Calculations with r2SCAN+rVV10 in the unnamed code give the band gaps of the 11 crystals that contain sodium listed in the table below. The geometry of each crystal comes from an earlier relaxation with r2SCAN, which is a different method from the one used here. The mean atomic mass needs no calculation of this kind, since the formula determines it.

```
crystal    structure  mean atomic mass (u)  band gap (eV)
NaCo4Sb12       Im-3                101.17          0.000
NaFe4Sb12       Im-3                100.44          0.000
NaNi4Sb12       Im-3                101.11          0.000
NaSb          P2_1/c                 72.38          0.680
Na4CuPdF8        P-1                 29.57          1.170
Na2CoSnO4       C2/m                 35.95          1.272
Na3CrI6        P-31c                 88.24          1.605
NaCrS2          R-3m                 34.78          1.755
Na3CrBr6       P-31c                 60.04          2.419
Na3CrCl6       P-31c                 33.37          2.793
NaMnPO4         Pnma                 24.70          2.871
```

Consider the series Na3CrCl6 2.793 eV, Na3CrBr6 2.419 eV, Na3CrI6 1.605 eV. One element is replaced by the next one down its group, and each time the band gap decreases. On the whole, the band gap is smaller where the mean atomic mass is higher. This is a tendency, not a strict law. Na3CrBr6 is an exception: its mean atomic mass is higher than that of Na4CuPdF8 (60.04 u against 29.57 u), yet its band gap is larger, 2.419 eV against 1.170 eV. Taking the 4 crystals that contain antimony on their own, we find a mean band gap of 0.170 eV. For the remaining crystals the mean is 1.984 eV.